This entry collects the ionisation energy, minimum direct gap and electron affinity of 7 films that contain magnesium. The values are results of HSE06+D3(BJ) calculations performed with VASP 6.6.1. All structures used here were first relaxed with PBEsol.

| crystal | crystal structure | film | ionisation energy (eV) | minimum direct gap (eV) | electron affinity (eV) |
|---|---|---|---|---|---|
| MgZn2O3(10-10) | – | 10 Å, Zn at the surface | 6.013 | 1.06 | 4.95 |
| Mg2Ge(111) | antifluorite | 18.4 Å | 3.482 | 1.43 | 2.71 |
| MgGeN2(11-20) | P3m1 | 9.6 Å | 5.621 | 1.97 | 3.65 |
| MgSnO2(010) | P2_1/m | 3.5 Å | 5.349 | 2.77 | 2.58 |
| Mg4TeSe3(010) | Cm | 10.8 Å | 6.622 | 3.49 | 3.13 |
| MgO(11-20) | wurtzite | 8.3 Å | 6.733 | 4.58 | 2.16 |
| MgF2(001) | rutile | 13.7 Å | 9.558 | 8.07 | 1.48 |

Taken as a whole, the table shows a smaller electron affinity for crystals whose minimum direct gap is larger. Compare MgGeN2(11-20) and Mg2Ge(111): the minimum direct gap is larger for MgGeN2(11-20) (1.97 eV against 1.43 eV), whereas the electron affinity of MgGeN2(11-20) is larger (3.65 eV against 2.71 eV). This does not follow the tendency. At the upper end of the range in electron affinity stands MgZn2O3(10-10), with 4.95 eV. At the lower end stands MgF2(001), with 1.48 eV.